# Point defects in crystals that contain titanium: maximum gap near the Fermi level, distance to the site's neighbours and change in volume per atom

Using Quantum ESPRESSO with PBE, we calculated the maximum gap near the Fermi level, distance to the site's neighbours and change in volume per atom for 10 point defects in crystals that contain titanium. The table shows what came out.

| crystal | crystal structure | defect | max. gap near the Fermi level (eV) | mean distance to neighbours (Å) | change in volume (%) |
|---|---|---|---|---|---|
| TiSiO4 | Cmmm | 25% F | 2.20 | 2.0958 | 5.41 |
| SrTiO3 | cubic perovskite | 12.5% Bi | 0.46 | 2.1277 | 4.52 |
| Ba2SrTi3O9 | Pm | 5.56% N | 0.35 | 2.0492 | 1.82 |
| HfTi3O8 | Cm | 11.1% Nb | 2.45 | 1.9951 | 1.11 |
| Ba2ZrTiO6 | P4mm | N-doped, cell of 40 atoms | 1.94 | 2.1610 | 0.72 |
| BaSrHfTiO6 | F-43m | F-doped, cell of 40 atoms | 2.58 | 2.1609 | 0.70 |
| ZrTiO4 | Pmn2_1 | V-doped, cell of 24 atoms | 2.47 | 1.8999 | -0.66 |
| ZrTi2Pb3O9 | P4mm | Sb-doped, cell of 30 atoms | 2.05 | 2.2019 | -1.10 |
| PbTiO3 | P4mm | 8.33% N | 1.51 | 1.8299 | -1.19 |
| BaTiO3 | Amm2 | 25% Ga | 2.55 | 2.0537 | -1.57 |

The largest distance to the site's neighbours belongs to Sb-doped ZrTi2Pb3O9 (2.2019 Å). The smallest distance to the site's neighbours belongs to PbTiO3 with 8.33% N (1.8299 Å). In this table the distance to the site's neighbours and the change in volume per atom are not related in any clear way. Ba2SrTi3O9 with 5.56% N (2.0492 Å) and BaTiO3 with 25% Ga (2.0537 Å) match closely in distance to the site's neighbours. In change in volume per atom they are clearly apart, with 1.82 % and -1.57 %.